Computed outward shift of the neighbours and defect formation energy across point defects in crystals that contain gallium

Using the unnamed code with PBE+D3(BJ), we calculated the outward shift of the neighbours and defect formation energy of 8 point defects in crystals that contain gallium. The results are tabulated here.

```
crystal,crystal structure,defect,mean outward shift of neighbours (Å),defect formation energy (eV)
Ga3InTe2Se2,P3m1,"Ga-on-Te antisite (site 1 of 2), cell of 32 atoms",0.0,2.038
GaIn3Se2S2,P3m1,"In vacancy (site 2 of 3), +1.5% biaxial strain in the (0001) plane, cell of 31 atoms",-0.8,2.559
Ga2TeSe,P6_3mc,"Te-on-Se antisite, cell of 72 atoms",0.1,0.423
GaIn3Se3S,P3m1,"S-on-Se antisite (site 3 of 3), cell of 32 atoms",0.0,-0.278
Al3Ga5Se8,P3m1,"Al vacancy (site 1 of 3), cell of 47 atoms",-0.3,2.361
Ga3InSe4,P2_1/m,"Ga vacancy (site 2 of 3), cell of 31 atoms",-0.4,2.763
Ga4TeSe3,P3m1,"Te vacancy, cell of 31 atoms",-0.3,1.925
Ga2In2TeSe3,Cm,"In-on-Ga antisite (next to 1 Ga and 3 Se), +1% biaxial strain in the (100) plane, cell of 32 atoms",0.2,-0.007
```

- Across the set, defect formation energy spans -0.278 eV (the S-on-Se antisite in GaIn3Se3S) to 2.763 eV (the Ga vacancy in Ga3InSe4).
- In general, outward shift of the neighbours falls as defect formation energy rises in this set.
- Compared with the S-on-Se antisite in GaIn3Se3S, the Te-on-Se antisite in Ga2TeSe has a higher defect formation energy (0.423 eV versus -0.278 eV) and yet a larger outward shift of the neighbours (0.1 Å versus 0.0 Å).

All defects are neutral, and their energies refer to atoms exchanged with the pure elements.